**Density and lattice parameter a of crystals of the Cu3Au type**

The table below lists the density and lattice parameter a of 9 crystals of the Cu3Au type, calculated with PBEsol+D3(BJ) in GPAW. The mean atomic mass follows from the formula alone and is not computed.

```
crystal	mean atomic mass (u)	density (g/cm³)	a (Å)
TiRh3	89	11.04	3.77
Pt3Sn	176	18.76	3.96
Ag3Au	130	13.41	4.01
Cu3Pd	74	10.42	3.62
AlCu3	54	7.82	3.59
Au3Pd	174	18.04	4.00
Co3W	90	13.69	3.52
PtMo3	121	13.66	3.89
TiPt3	158	18.29	3.86
```

As a rule, though not without exception, a crystal with a larger lattice parameter a also has a higher mean atomic mass. Compare Ag3Au and Pt3Sn: the lattice parameter a is 4.01 Å for Ag3Au and 3.96 Å for Pt3Sn, so Ag3Au has the larger lattice parameter a. Its mean atomic mass, however, is lower: 130 u against 176 u. The lattice parameter a ranges from 3.52 Å for Co3W to 4.01 Å for Ag3Au.